Each row is one of 9 point defects in crystals that contain sulfur. The columns give change in volume per atom and distance to the site's neighbours. Every value was calculated with MACE-MPA-0+D3(BJ), using MACE.

| crystal | crystal structure | defect | change in volume (%) | mean distance to neighbours (Å) |
|---|---|---|---|---|
| Sn4Se3S5 | P3m1 | 25% Ta | -2.710 | 2.5277 |
| Cd2HgS3 | I-4m2 | Al-doped, cell of 30 atoms | -2.243 | 2.2777 |
| Ga4Se3S | P3m1 | 6.25% Zn, +2% biaxial strain in the (0001) plane | -0.031 | 2.4395 |
| GaIn3Se2S2 | P3m1 | Zn-doped, −3% biaxial strain in the (0001) plane, cell of 32 atoms | 0.007 | 2.5003 |
| WS2 | P6_3/mmc | Ru-doped, cell of 24 atoms | 0.625 | 2.3806 |
| As2S3 | P2_1/c | 4.17% Br | 1.035 | 2.7676 |
| Sn2SeS3 | C2/m | 16.7% As | 1.864 | 2.7066 |
| PtSnSeS3 | P3m1 | I-doped, −0.8% biaxial strain in the (0001) plane, cell of 24 atoms | 2.415 | 3.0229 |
| HgS | P3_221 | Te-doped, cell of 24 atoms | 3.019 | 2.6725 |

The distance to the site's neighbours spans from 2.2777 Å for Al-doped Cd2HgS3 to 3.0229 Å for I-doped PtSnSeS3. Sorting by distance to the site's neighbours roughly sorts by change in volume per atom too. The crystals with a larger distance to the site's neighbours mostly show a larger change in volume per atom. The trend fails for Sn4Se3S5 with 25% Ta and Ru-doped WS2. By distance to the site's neighbours, Sn4Se3S5 with 25% Ta is ahead: 2.5277 Å against 2.3806 Å. By change in volume per atom, the result is smaller for Sn4Se3S5 with 25% Ta: -2.710 % against 0.625 %. The tendency also breaks for As2S3 with 4.17% Br and Te-doped HgS. As2S3 with 4.17% Br leads in distance to the site's neighbours with 2.7676 Å to 2.6725 Å. Its change in volume per atom of 1.035 % is nonetheless smaller than the 3.019 % found for Te-doped HgS. The 3 crystals that contain tin have a mean distance to the site's neighbours of 2.7524 Å. The others average 2.5064 Å. Sn4Se3S5 with 25% Ta and Zn-doped GaIn3Se2S2 have nearly the same distance to the site's neighbours: 2.5277 Å and 2.5003 Å. Their changes in volume per atom differ clearly: -2.710 % and 0.007 %.